Band gaps for a set of crystals of space group R3m

This table lists the band gaps of 16 crystals of space group R3m, which I calculated with HSE06@PBE in GPAW. All structures come from an earlier relaxation with PBEsol, and I used them as they were. Unlike the other columns, the mean atomic mass needs no calculation beyond the formula.

| crystal | band gap (eV) | mean atomic mass (u) |
|---|---|---|
| AlGaSbP | 0.97 | 62.36 |
| ZnHgS2 | 1.40 | 82.52 |
| NbAg3Te3S | 1.81 | 103.92 |
| BeHgS2 | 1.87 | 68.43 |
| In2O3 | 1.97 | 55.53 |
| AlInP2 | 2.06 | 50.94 |
| Mg4CdTe5 | 2.47 | 84.76 |
| ZnGaPS | 2.78 | 49.53 |
| CaZnO2 | 3.20 | 34.36 |
| SrMgSO | 3.42 | 40.00 |
| Ga2O3 | 3.54 | 37.49 |
| Na2Li2SeS | 3.60 | 28.48 |
| GaBN2 | 4.12 | 27.14 |
| AlBN2 | 4.47 | 16.45 |
| MgZnAl3GaO8 | 5.81 | 26.31 |
| Al2O3 | 5.95 | 20.39 |

I see a tendency for crystals with a higher mean atomic mass to have a smaller band gap, with some exceptions. Against this tendency, the band gap of Mg4CdTe5 (2.47 eV) is larger than that of AlGaSbP (0.97 eV), although Mg4CdTe5 has a higher mean atomic mass (84.76 u against 62.36 u).

Replacing one element by the next one down its group lowers the band gap each time: Al2O3 5.95 eV, Ga2O3 3.54 eV, In2O3 1.97 eV. In this table Al2O3 reaches the largest band gap, 5.95 eV, while AlGaSbP has the smallest band gap, 0.97 eV.